## Calculated volume per atom and density of crystals of three elements

For 18 crystals of three elements, the volume per atom and density listed here were calculated with MACE-MPA-0, using MACE.

| crystal | structure | volume per atom (Å³) | density (g/cm³) |
|---|---|---|---|
| CrWN2 | Pmm2 | 9.07 | 12.081 |
| Ni3PtGe4 | Pm | 14.58 | 9.421 |
| Ni3Sn3Bi | Cm | 19.10 | 9.204 |
| Fe4Co3Pd | Im-3m | 12.30 | 8.550 |
| ZnSnN2 | R-3m | 11.67 | 7.545 |
| TiNiGe2 | Pmn2_1 | 14.85 | 7.042 |
| Al2CuRh | P2/m | 13.81 | 6.628 |
| NbInO4 | P-4m2 | 11.66 | 6.450 |
| ScRhS | half-Heusler | 18.14 | 5.491 |
| Na2WSe4 | P-62m | 23.82 | 5.435 |
| SrCu2O3 | Cmmm | 13.65 | 5.325 |
| InSbS2 | P-6m2 | 26.91 | 4.639 |
| Mg4CoO5 | Immm | 9.80 | 3.999 |
| MgNiH3 | cubic perovskite | 7.43 | 3.846 |
| Sb4S5O5 | P-1 | 22.82 | 3.781 |
| CaTi4S8 | R-3m | 21.19 | 2.941 |
| Li6CoO4 | P4_2/nmc | 9.33 | 2.662 |
| Ca3GeS | Pm-3m | 28.53 | 2.618 |

Here the volume per atom and the density appear to vary independently of each other. The density of a crystal is the mean atomic mass over the volume per atom, and for masses in u and volumes in Å³ a factor of 1.6605 converts the result to g/cm³. Splitting the table, the 5 crystals that contain sulfur average 23.52 Å³ in volume per atom, and the rest 13.16 Å³.